We calculated the maximum atomic spin moments of 6 crystals of space group P3m1 that contain nickel with r2SCAN, using the unnamed plane-wave code, and collected the results in this table. All geometries were relaxed with PBE first, and the values here were calculated on those. No calculation is needed for the mean atomic mass, since the formula fixes it.

| crystal | mean atomic mass (u) | max. spin moment of an atom (μB) |
|---|---|---|
| CoNiPt | 104.2 | 2.10 |
| Co6Ni5Rh | 62.5 | 1.98 |
| Co6Ni5Cu | 59.2 | 1.96 |
| FeCo6Ni5 | 58.6 | 2.89 |
| MnCo6Ni5 | 58.5 | 3.34 |
| FeCoNi | 57.8 | 2.89 |

The maximum atomic spin moment and the mean atomic mass mostly move in opposite directions, so a larger maximum atomic spin moment usually means a lower mean atomic mass. Compare CoNiPt with Co6Ni5Cu. Although the maximum atomic spin moment of CoNiPt is larger (2.10 μB against 1.96 μB), its mean atomic mass is higher, at 104.2 u against 59.2 u. At 3.34 μB, the maximum atomic spin moment of MnCo6Ni5 is the largest maximum atomic spin moment here. The smallest maximum atomic spin moment is that of Co6Ni5Cu, at 1.96 μB.